## Table of densities for crystals of space group P2_13

We calculated the densities of 12 crystals of space group P2_13. The method was PBE, and the program was Quantum ESPRESSO. The calculations do not give the mean atomic mass. We obtain it from the formula.

| crystal | mean atomic mass (u) | density (g/cm³) |
|---|---|---|
| SnSO | 56 | 5.650 |
| NiSi | 43 | 6.244 |
| FeSi | 42 | 6.351 |
| CoSi | 44 | 6.654 |
| SrPtSi | 104 | 7.378 |
| PdSi | 67 | 7.667 |
| PdSbTe | 119 | 8.058 |
| HfSO | 76 | 8.120 |
| CoGe | 66 | 8.797 |
| PtSi | 112 | 12.204 |
| AlPt | 111 | 12.429 |
| OsSi | 109 | 13.220 |

The density ranges from 5.650 g/cm³ for SnSO to 13.220 g/cm³ for OsSi. The mean atomic mass and the density tend to rise together. A higher mean atomic mass usually comes with a higher density.

Compare SrPtSi and CoGe: mean atomic mass 104 u and 66 u, density 7.378 g/cm³ and 8.797 g/cm³. Here the crystal with the higher mean atomic mass has the lower density, against the trend. Density equals mean atomic mass divided by volume per atom. For SrPtSi the mean atomic mass is larger than for CoGe. But the volume per atom is larger too, 23.317 Å³ against 12.418 Å³. The volume wins, and SrPtSi is less dense. Of the crystals here, 3 contain platinum. For them the mean density is 10.670 g/cm³, against 7.862 g/cm³ for the others. The density increases steadily along NiSi 6.244 g/cm³, PdSi 7.667 g/cm³, PtSi 12.204 g/cm³. Here one element goes down a group of the periodic table.